This memo reports volume per atom and density for 12 crystals of space group I4/mmm. All values come from r2SCAN calculations in VASP.

| crystal | volume per atom (Å³) | density (g/cm³) |
|---|---|---|
| ZrH2 | 9.2 | 5.6 |
| Zr2BC2 | 12.1 | 6.0 |
| Sn3Te2S | 29.8 | 6.0 |
| In3Sn | 26.7 | 7.2 |
| Bi2Cl5F | 36.0 | 3.5 |
| Ba2MoO4 | 15.5 | 6.6 |
| Sr2MnO4 | 12.8 | 5.4 |
| MgGa2O4 | 10.5 | 5.2 |
| Ba4Sb2O | 36.5 | 5.3 |
| Al2Ni5Cu | 11.1 | 7.7 |
| LuRu2Si2 | 16.2 | 8.9 |
| Al3Fe4 | 12.7 | 5.7 |

The table shows no clear relation between the density and the volume per atom. To obtain density, divide the mean atomic mass in u by the volume per atom in Å³, then multiply by 1.6605 to express it in g/cm³. MgGa2O4 and Ba4Sb2O share almost the same density (5.2 g/cm³, 5.3 g/cm³) and still differ clearly in volume per atom (10.5 Å³, 36.5 Å³). The density ranges from 3.5 g/cm³ for Bi2Cl5F up to 8.9 g/cm³ for LuRu2Si2.